Elastic constant C11, elastic constant C13 and volume per atom of crystals that contain tin, calculated values

For 9 crystals that contain tin, the elastic constant C11, elastic constant C13 and volume per atom listed here were obtained from calculations with PET-MAD-S 1.6, carried out in UPET 0.3.1.

```json
[
  {"crystal": "CuAgSn", "structure": "R3m", "C11 (GPa)": 102.8, "C13 (GPa)": 70.1, "volume per atom (Å³)": 18.128},
  {"crystal": "CuAuSnBi", "structure": "P3m1", "C11 (GPa)": 115.8, "C13 (GPa)": 59.3, "volume per atom (Å³)": 22.082},
  {"crystal": "AlCuSn2P4", "structure": "I-4", "C11 (GPa)": 99.4, "C13 (GPa)": 56.5, "volume per atom (Å³)": 22.098},
  {"crystal": "AlAuSn2", "structure": "P-3m1", "C11 (GPa)": 97.2, "C13 (GPa)": 52.7, "volume per atom (Å³)": 23.058},
  {"crystal": "Zn2HgSn3P6", "structure": "P-4m2", "C11 (GPa)": 118.4, "C13 (GPa)": 50.0, "volume per atom (Å³)": 23.581},
  {"crystal": "Si4Ge5Sn3", "structure": "P3m1", "C11 (GPa)": 110.9, "C13 (GPa)": 29.6, "volume per atom (Å³)": 24.835},
  {"crystal": "K2Sn2CS", "structure": "P3m1", "C11 (GPa)": 80.3, "C13 (GPa)": 11.1, "volume per atom (Å³)": 25.374},
  {"crystal": "Cd2SnPb2Se5", "structure": "R3m", "C11 (GPa)": 81.1, "C13 (GPa)": 42.1, "volume per atom (Å³)": 26.349},
  {"crystal": "Sn4Pb", "structure": "I-4m2", "C11 (GPa)": 62.5, "C13 (GPa)": 29.6, "volume per atom (Å³)": 36.848}
]
```

Taken as a whole, the table shows a smaller volume per atom for crystals whose elastic constant C13 is higher. Compare Cd2SnPb2Se5 and Si4Ge5Sn3: the elastic constant C13 is higher for Cd2SnPb2Se5 (42.1 GPa against 29.6 GPa), whereas the volume per atom of Cd2SnPb2Se5 is larger (26.349 Å³ against 24.835 Å³). This does not follow the tendency. The mean volume per atom is 20.769 Å³ for the 3 crystals that contain copper, as against 26.674 Å³ for the rest of the table.